## Transverse speed of sound, longitudinal speed of sound and Young's modulus of crystals that contain hafnium

The table holds transverse speed of sound, longitudinal speed of sound and Young's modulus for 13 crystals that contain hafnium. The values come from PET-MAD-S 1.6 calculations run in UPET 0.3.1. These results say nothing about whether all the crystals can be made, and some are purely hypothetical.

| crystal | transverse speed of sound (km/s) | longitudinal speed of sound (km/s) | Young's modulus (GPa) |
|---|---|---|---|
| HfP2S6 (Fdd2) | 1.5 | 2.7 | 16.41 |
| HfPdGe2 (P4/mmm) | 1.9 | 3.9 | 101.41 |
| HfWS4 (Pc) | 2.5 | 4.9 | 114.92 |
| HfTiV4H8 (I-4) | 2.7 | 5.7 | 133.14 |
| Hf2SnN4 (Imma) | 3.1 | 5.8 | 240.12 |
| ZrHf3SiCN2 (P1) | 3.1 | 5.4 | 249.59 |
| HfNbO4 (Pc) | 3.4 | 6.5 | 249.26 |
| Hf3CN2 (Immm) | 3.4 | 5.7 | 381.53 |
| Zr2HfW3N6 (P3) | 3.6 | 6.5 | 395.03 |
| ZrHf5N6 (P-62m) | 3.7 | 6.0 | 416.89 |
| Zr3Hf3C4N2 (P321) | 3.7 | 6.4 | 342.30 |
| HfNb2MoN4 (Pmm2) | 4.3 | 7.0 | 439.12 |
| HfTi5CN5 (Cm) | 4.8 | 8.2 | 389.93 |

Transverse speed of sound ranges from 1.5 km/s for HfP2S6 to 4.8 km/s for HfTi5CN5. On the whole, sorting by transverse speed of sound also sorts by Young's modulus, with some departures.

The tendency fails for HfTi5CN5 and ZrHf5N6. Although HfTi5CN5 has the higher transverse speed of sound (4.8 km/s against 3.7 km/s), its Young's modulus is lower (389.93 GPa against 416.89 GPa). Mean transverse speed of sound: 3.7 km/s for the 8 crystals that contain nitrogen, 2.4 km/s for the rest.